### Table of calculated formation energy, volume per atom, maximum atomic spin moment and band gap on the k-point mesh: crystals that contain potassium

This memo collects calculated formation energy, volume per atom, maximum atomic spin moment and band gap on the k-point mesh for 12 crystals that contain potassium. The calculations were run with PBE+U in VASP. Zero stands for any gap under 0.1 eV.

| crystal | formation energy (eV/atom) | volume per atom (Å³) | max. spin moment of an atom (μB) | gap on the k-point mesh (eV) |
|---|---|---|---|---|
| Cs2KNi2F7 (I4/mmm) | -2.689 | 16.73 | 1.83 | 5.61 |
| RbK3Ni2O4 (Cccm) | -1.147 | 18.32 | 1.74 | 1.21 |
| RbKFeO2 (P2_12_12_1) | -1.474 | 24.63 | 3.67 | 1.49 |
| KLaCrO4 (Cmme) | -2.697 | 14.16 | 2.10 | 0.72 |
| K3Mn2F7 (I4/mmm) | -3.024 | 16.50 | 4.65 | 3.86 |
| CsK2V8O17 (Cm) | -2.451 | 13.43 | 1.84 | 0.78 |
| Cs2K4Co2O5 (P4_2/mnm) | -1.435 | 21.73 | 2.51 | 1.77 |
| K2NiHgF6 (Fm-3m) | -2.439 | 16.17 | 1.82 | 1.98 |
| KGd2CuSe4 (Cmcm) | -1.739 | 26.81 | 6.87 | 0.91 |
| K2VS2O7 (P2_12_12) | -1.851 | 16.51 | 2.71 | 2.12 |
| KNa2CrO3 (P4_2/mnm) | -1.676 | 16.43 | 2.89 | 1.34 |
| KBa3V4O12 (Pmmm) | -2.704 | 12.44 | 1.24 | 0.00 |

In most cases, a larger volume per atom goes together with a higher formation energy. Comparing K3Mn2F7 with CsK2V8O17 shows an exception. The volume per atom of K3Mn2F7 is larger (16.50 Å³ against 13.43 Å³), while its formation energy is lower (-3.024 eV/atom against -2.451 eV/atom). The same departure from the tendency is seen for Cs2KNi2F7 relative to KNa2CrO3. Cs2KNi2F7 has a larger volume per atom, 16.73 Å³ as opposed to 16.43 Å³. Its formation energy is nevertheless lower, at -2.689 eV/atom compared with -1.676 eV/atom for KNa2CrO3. The highest formation energy in the table belongs to RbK3Ni2O4 (-1.147 eV/atom), and the lowest belongs to K3Mn2F7 (-3.024 eV/atom).